Listed are 11 crystals of space group Fddd that contain oxygen together with their band gap, volume per atom, lattice parameter b and formation energy. The values were calculated in VASP 6.6.1 with PBE.

| crystal | band gap (eV) | volume per atom (Å³) | b (Å) | formation energy (eV/atom) |
|---|---|---|---|---|
| SiO2 | 5.6 | 14.038 | 9.52 | −2.79 |
| CaMn2O4 | 1.6 | 12.152 | 9.10 | −2.11 |
| SrMn2O4 | 1.8 | 13.500 | 9.23 | −2.05 |
| MgMn2O4 | 1.1 | 11.177 | 8.16 | −2.01 |
| Na2SO4 | 5.0 | 13.149 | 9.96 | −1.82 |
| Mn2CdO4 | 0.9 | 12.350 | 8.35 | −1.53 |
| Na2SeO4 | 3.3 | 14.650 | 10.35 | −1.37 |
| MgNi2O4 | 0.0 | 10.213 | 8.07 | −1.33 |
| Mn2HgO4 | 0.3 | 12.629 | 8.25 | −1.28 |
| LiAuO | 0.7 | 13.279 | 8.57 | −0.94 |
| Ag2SO4 | 1.2 | 14.628 | 11.80 | −0.87 |

The volume per atom ranges from 10.213 Å³ for MgNi2O4 to 14.650 Å³ for Na2SeO4. Crystals with a larger lattice parameter b tend, on the whole, to have a larger volume per atom as well.

CaMn2O4 and Mn2HgO4 illustrate that the relation is not strict: CaMn2O4 has the larger lattice parameter b of the two (9.10 Å against 8.25 Å), yet the smaller volume per atom (12.152 Å³ against 12.629 Å³). The same departure is seen for Na2SO4 relative to SrMn2O4: with 9.96 Å against 9.23 Å, Na2SO4 has the larger lattice parameter b, and yet its volume per atom (13.149 Å³) is smaller than that of SrMn2O4 (13.500 Å³). For MgMn2O4 11.177 Å³, CaMn2O4 12.152 Å³, SrMn2O4 13.500 Å³, which differ only by one element moving down a group of the periodic table, the volume per atom is larger at each successive step.